### Table of mean nearest-neighbour distance, density of states near the Fermi level and work function, single layers

For 8 single layers, mean nearest-neighbour distance, density of states near the Fermi level and work function were computed. The method was vdW-DF-C09, and the program was SIESTA. The table shows the results.

```
crystal  mean nearest-neighbour distance (Å)  DOS within 0.2 eV of the Fermi level (states/eV per atom)  work function (eV)
VWMoS6                                2.3804                                                      0.463                 5.8
NbMoS4                                2.4268                                                      0.508                 6.0
NbWMoS6                               2.4169                                                      0.378                 5.9
NbSn3S8                               2.5366                                                      0.353                 5.9
TaWMoS6                               2.4180                                                      0.351                 5.8
YCl                                   2.7489                                                      1.584                 4.7
CuI2                                  2.5745                                                      0.744                 5.4
CoTe2                                 2.5542                                                      0.713                 4.8
```

A higher density of states near the Fermi level mostly goes with a larger mean nearest-neighbour distance. VWMoS6 does not follow this. Its density of states near the Fermi level is higher than that of NbSn3S8, 0.463 states/eV per atom against 0.353 states/eV per atom. Yet its mean nearest-neighbour distance is smaller: 2.3804 Å against 2.5366 Å. The density of states near the Fermi level is highest for YCl (1.584 states/eV per atom) and lowest for TaWMoS6 (0.351 states/eV per atom). The mean density of states near the Fermi level is 0.411 states/eV per atom for the 5 crystals that contain sulfur. It is 1.014 states/eV per atom for the rest.